**Point defects in crystals that contain ruthenium and their change in volume per atom and density of states near the Fermi level**

The table below holds 15 point defects in crystals that contain ruthenium. Its columns give the change in volume per atom and density of states near the Fermi level. The values come from calculations with PBEsol in GPAW 26.7.0.

```
crystal       crystal structure                      defect  change in volume (%)  DOS within 0.4 eV of the Fermi level (states/eV per atom)
LaCeRu4                   F-43m  Ba-doped, cell of 24 atoms                   2.0                                                       1.44
PtRu2                       R32  Cu-doped, cell of 24 atoms                  −0.3                                                       1.11
CeRuPO                   P4/nmm                       25% N                   0.1                                                       1.05
TaCo2Ru                  P4/mmm                      25% Pd                   0.4                                                       1.00
Ru4Mo                     P-6m2                    12.5% Co                  −1.8                                                       0.98
AlCuRu2                  Pmn2_1                      25% Ge                   0.2                                                       0.97
NbAl2Ru2WMo2              P-4m2                    12.5% Zn                  −0.1                                                       0.91
RuRe                       P3m1                      20% Pt                   1.2                                                       0.80
AlRu                  CsCl type  In-doped, cell of 32 atoms                   1.5                                                       0.75
LaRu2P2                  I4/mmm                      10% Ag                   1.9                                                       0.53
HfRuP                     P-62m   S-doped, cell of 27 atoms                  −0.2                                                       0.48
NiRuSi2                  P4/mmm  Ir-doped, cell of 32 atoms                   0.3                                                       0.38
Al2NiRu                  P4/mmm                      25% Pd                   0.4                                                       0.34
NbAlRu2                 Heusler  Zn-doped, cell of 32 atoms                  −0.1                                                       0.27
Al2RhRu                  P4/mmm                      25% Au                   1.8                                                       0.23
```

Compare the change in volume per atom with the density of states near the Fermi level. No clear pattern connects the two in this table. The highest density of states near the Fermi level in the table is that of Ba-doped LaCeRu4. The lowest is that of Al2RhRu with 25% Au.